**Results for crystals of four elements: volume per atom and maximum zone-centre phonon frequency without LO shift**

This table contains volume per atom and maximum zone-centre phonon frequency without LO shift of 12 crystals of four elements, computed at the SevenNet-l3i5+D3(BJ) level with SevenNet. It is not shown by these calculations whether all of the crystals can be made. Some are known only on paper.

```
crystal,structure,volume per atom (Å³),"max. phonon at Γ, no LO shift (cm⁻¹)"
LuScAl2O6,I-42m,9.6,825
RbInH8N4,P4/n,11.1,3479
Li2MgTa2O7,I4/mmm,11.6,815
Sr2ScNbO6,C2/c,13.3,799
NaLaZr2O6,I-42m,13.7,804
AlGaIn6N8,Pm,14.5,695
Zn3CdHg2S6,Cm,22.5,315
Mg7HgSe2S6,Cm,23.6,381
Mg3Bi2S2Cl8,C2/m,24.6,463
GaInSbP,Pmm2,26.9,330
Al4Te2SeS,P3m1,27.8,493
ZrHfI4Cl4,P2,34.1,354
```

- At the top of the range in maximum zone-centre phonon frequency without LO shift stands RbInH8N4 with 3479 cm⁻¹. At the bottom stands Zn3CdHg2S6 with 315 cm⁻¹.
- Where the volume per atom is larger, the maximum zone-centre phonon frequency without LO shift is usually lower.
- Not all crystals follow this pattern. For Al4Te2SeS, the volume per atom is 27.8 Å³ and thus larger than the 22.5 Å³ of Zn3CdHg2S6, while the maximum zone-centre phonon frequency without LO shift of Al4Te2SeS (493 cm⁻¹) is higher than that of Zn3CdHg2S6 (315 cm⁻¹).